# Density of states near the Fermi level and Fermi velocity for crystals that contain nickel

The table below lists the density of states near the Fermi level and Fermi velocity of 17 crystals that contain nickel, calculated at the PW91 level with SIESTA.

```
crystal                DOS within 0.2 eV of the Fermi level (states/eV per atom)  mean Fermi velocity (×10⁵ m/s)
ZnCrFeNi (P4mm)                                                              0.9                             2.4
TiNiSb (half-Heusler)                                                        1.1                             2.4
Ni3Pd (Cmmm)                                                                 1.7                             2.4
Ni3Pt (Cmmm)                                                                 1.6                             2.4
FeNi (CsCl type)                                                             1.6                             2.7
NiPd (R-3m)                                                                  1.6                             2.8
FeNi3 (Cmmm)                                                                 1.0                             2.9
Fe2Ni (CdI2 type)                                                            1.0                             3.1
NiPt (CsCl type)                                                             1.7                             3.2
FeNi (R-3m)                                                                  0.9                             3.5
Co2NiPt (P3m1)                                                               0.9                             3.5
NiW (P4/mmm)                                                                 1.0                             3.8
Al2NiRh (C2/m)                                                               0.6                             4.2
NiSi (Pmmn)                                                                  0.3                             5.7
Li2InNi (F-43m)                                                              0.5                             6.6
MnNiSb (half-Heusler)                                                        0.3                             7.5
ZnNiSb (half-Heusler)                                                        0.4                             7.7
```

The 3 crystals that contain antimony have a mean Fermi velocity of 5.9 ×10⁵ m/s, against 3.5 ×10⁵ m/s for the remainder. A higher Fermi velocity tends to go with a lower density of states near the Fermi level, although not in every case. This does not hold for every pair. NiPt has the higher Fermi velocity (3.2 ×10⁵ m/s against 2.4 ×10⁵ m/s for ZnCrFeNi), yet its density of states near the Fermi level is higher: 1.7 states/eV per atom against 0.9 states/eV per atom.